We calculated the formation energy and mean nearest-neighbour distance for 20 crystals of space group F-43m and collected the results in the table below. The method was SevenNet-0, and the program was SevenNet. We did not calculate the mean atomic mass. It came straight from the formula of each crystal.

<table>
<tr><th>crystal</th><th>mean atomic mass (u)</th><th>formation energy (eV/atom)</th><th>mean nearest-neighbour distance (Å)</th></tr>
<tr><td>HfPt5</td><td>192.3</td><td>-0.552</td><td>2.762</td></tr>
<tr><td>CsRbSnCl6</td><td>61.1</td><td>-1.595</td><td>2.760</td></tr>
<tr><td>TiNbRuMo</td><td>84.4</td><td>-0.427</td><td>2.742</td></tr>
<tr><td>Nb4AlTe8</td><td>109.2</td><td>-0.469</td><td>2.728</td></tr>
<tr><td>Zn2GaPt</td><td>98.9</td><td>-0.295</td><td>2.707</td></tr>
<tr><td>TiCu2Ag</td><td>70.7</td><td>0.046</td><td>2.670</td></tr>
<tr><td>ScTiCo4</td><td>54.8</td><td>-0.358</td><td>2.519</td></tr>
<tr><td>AlNiCu2</td><td>53.2</td><td>-0.288</td><td>2.497</td></tr>
<tr><td>VFeCoSi</td><td>48.5</td><td>-0.492</td><td>2.451</td></tr>
<tr><td>K2ZrZnO4</td><td>37.3</td><td>-1.988</td><td>2.380</td></tr>
<tr><td>BeFeNiSi</td><td>37.9</td><td>-0.478</td><td>2.328</td></tr>
<tr><td>BaSrHfSnO6</td><td>61.8</td><td>-2.833</td><td>2.251</td></tr>
<tr><td>BaSrZrNbO6</td><td>50.5</td><td>-3.000</td><td>2.238</td></tr>
<tr><td>BaSrDyNbO6</td><td>57.6</td><td>-3.064</td><td>2.237</td></tr>
<tr><td>SrCaZrSnO6</td><td>43.4</td><td>-2.689</td><td>2.229</td></tr>
<tr><td>SrLaAgTeO6</td><td>55.8</td><td>-1.818</td><td>2.169</td></tr>
<tr><td>ZnCuO2</td><td>40.2</td><td>-0.930</td><td>1.976</td></tr>
<tr><td>BaSeO4</td><td>46.7</td><td>-1.537</td><td>1.921</td></tr>
<tr><td>ZnSO4</td><td>26.9</td><td>-1.398</td><td>1.548</td></tr>
<tr><td>SiCO4</td><td>17.3</td><td>-1.738</td><td>1.416</td></tr>
</table>

Of all the crystals, HfPt5 had the largest mean nearest-neighbour distance (2.762 Å), while SiCO4 had the smallest (1.416 Å). When we sorted the crystals by mean nearest-neighbour distance, the mean atomic mass mostly rose along with it: where the mean nearest-neighbour distance was larger, the mean atomic mass was usually higher too. The trend breaks for K2ZrZnO4 and SrLaAgTeO6. Although the mean nearest-neighbour distance of K2ZrZnO4 is larger (2.380 Å, compared with 2.169 Å for SrLaAgTeO6), the mean atomic mass of K2ZrZnO4 is lower (37.3 u, compared with 55.8 u). HfPt5 and CsRbSnCl6 had nearly the same mean nearest-neighbour distance (2.762 Å and 2.760 Å), but their mean atomic mass differed clearly: 192.3 u against 61.1 u.